Young's modulus, density, elastic constant C13 and mean nearest-neighbour distance of crystals of space group R-3m

The table lists the Young's modulus, density, elastic constant C13 and mean nearest-neighbour distance of 6 crystals of space group R-3m, calculated with PBEsol in the unnamed plane-wave code.

```
crystal   Young's modulus (GPa)  density (g/cm³)  C13 (GPa)  mean nearest-neighbour distance (Å)
KGdTe2                    43.15             5.38       18.7                               3.1880
KLuTe2                    48.44             5.87       18.8                               3.1270
KDyTe2                    39.55             5.51       19.4                               3.1727
AmRbO2F2                  64.48             6.47       28.4                               2.2076
ZnBe6Ni                  200.47             4.21       39.3                               2.1811
InAgO2                    87.67             7.23       90.4                               2.0906
```

The mean nearest-neighbour distance and the elastic constant C13 mostly move in opposite directions across the table. KDyTe2 and KLuTe2 go the other way. KDyTe2 has the larger mean nearest-neighbour distance, 3.1727 Å against 3.1270 Å, and still its elastic constant C13 is higher, 19.4 GPa against 18.8 GPa. At 90.4 GPa, the elastic constant C13 of InAgO2 is the highest in the set. KGdTe2 has the lowest, 18.7 GPa.